# Calculated maximum atomic spin moment and minimum direct gap for crystals that contain oxygen

This log entry collects the maximum atomic spin moment and minimum direct gap of 7 crystals that contain oxygen, calculated at the MS2 level in VASP 6.6.1. Relaxation of the structures was done separately, with r2SCAN, ahead of these runs. For reference, the mean atomic mass is read off the formula rather than calculated.

| crystal | structure | mean atomic mass (u) | max. spin moment of an atom (μB) | minimum direct gap (eV) |
|---|---|---|---|---|
| Ba2FeMoO6 | Fm-3m | 52 | 0.053 | 1.273 |
| La2Mn2Se2O3 | I4/mmm | 66 | 4.289 | 1.306 |
| ZrMnO3 | R3c | 39 | 4.429 | 2.650 |
| MnSiO3 | R-3 | 26 | 4.474 | 3.222 |
| MnGeO3 | R-3 | 35 | 4.498 | 1.579 |
| ZrMnO3 | R-3 | 39 | 4.503 | 2.678 |
| MnSnO3 | R-3 | 44 | 4.522 | 0.538 |

Looking down the minimum direct gap column, the values run from 0.538 eV for MnSnO3 to 3.222 eV for MnSiO3. There is a general tendency for a higher mean atomic mass to come with a smaller minimum direct gap. An exception is La2Mn2Se2O3 against MnSnO3. Its mean atomic mass is higher (66 u against 44 u), yet its minimum direct gap is larger (1.306 eV against 0.538 eV).